I ran PBE calculations in the unnamed code for 8 crystals of three elements. The table gives their volume per atom and effective electron mass.

| crystal | structure | volume per atom (Å³) | electron mass (mₑ) |
|---|---|---|---|
| HfPbO3 | I4/m | 17.8 | 0.41 |
| AlGa3P4 | Amm2 | 20.9 | 0.26 |
| Mg4SnO5 | R-3m | 10.9 | 0.74 |
| GeSn2N4 | I-42d | 13.9 | 0.09 |
| Mg4Bi2O9 | P-3c1 | 11.9 | 0.26 |
| CdSO4 | Pmn2_1 | 13.1 | 0.43 |
| LiSbSe2 | Pmmn | 23.7 | 0.05 |
| GaAlP2 | Cm | 20.9 | 0.22 |

The effective electron mass ranges from 0.05 mₑ for LiSbSe2 to 0.74 mₑ for Mg4SnO5. Crystals with a larger volume per atom mostly have a smaller effective electron mass. It is a tendency, not a strict rule. Compare AlGa3P4 with GeSn2N4. AlGa3P4 has the larger volume per atom of the two, 20.9 Å³ against 13.9 Å³. Its effective electron mass is still larger, 0.26 mₑ against 0.09 mₑ.